**Calculated entropy at 298 K, density, basal-plane thermal expansion coefficient at 300 K and elastic constant C13 of crystals that contain sodium**

The table below lists the entropy at 298 K, density, basal-plane thermal expansion coefficient at 300 K and elastic constant C13 of 6 crystals that contain sodium, all calculated with PET-OMAD-S in UPET.

| crystal | structure | entropy at 298 K (J/(K·mol of atoms)) | density (g/cm³) | basal-plane thermal expansion coefficient at 300 K (×10⁻⁶/K) | C13 (GPa) |
|---|---|---|---|---|---|
| NaScO2 | R-3m | 18.5 | 3.6 | 11.6 | 33.89 |
| NaScS2 | R-3m | 27.8 | 2.8 | 16.5 | 28.21 |
| NaInS2 | R-3m | 32.4 | 4.0 | 19.0 | 24.74 |
| NaMgAs | P4/nmm | 34.7 | 3.0 | 36.6 | 17.51 |
| NaScSe2 | R-3m | 35.3 | 4.2 | 16.7 | 25.49 |
| NaSnP | P6_3mc | 37.1 | 3.8 | 18.0 | 15.62 |

The elastic constant C13 and the basal-plane thermal expansion coefficient at 300 K pull in opposite directions. A higher elastic constant C13 usually means a smaller basal-plane thermal expansion coefficient at 300 K. Not every crystal fits, though. NaInS2 has an elastic constant C13 of 24.74 GPa against 15.62 GPa for NaSnP, but its basal-plane thermal expansion coefficient at 300 K, at 19.0 ×10⁻⁶/K, is larger than the 18.0 ×10⁻⁶/K of NaSnP. At the top of the range, the elastic constant C13 of NaScO2 is highest, at 33.89 GPa. At the bottom sits NaSnP, with 15.62 GPa. Moving down a group changes the elastic constant C13 in a steady downward way here: NaScO2 33.89 GPa, NaScS2 28.21 GPa, NaScSe2 25.49 GPa. Splitting the table helps here: crystals that contain scandium (3 of them) average 29.20 GPa in elastic constant C13, the remaining ones 19.29 GPa.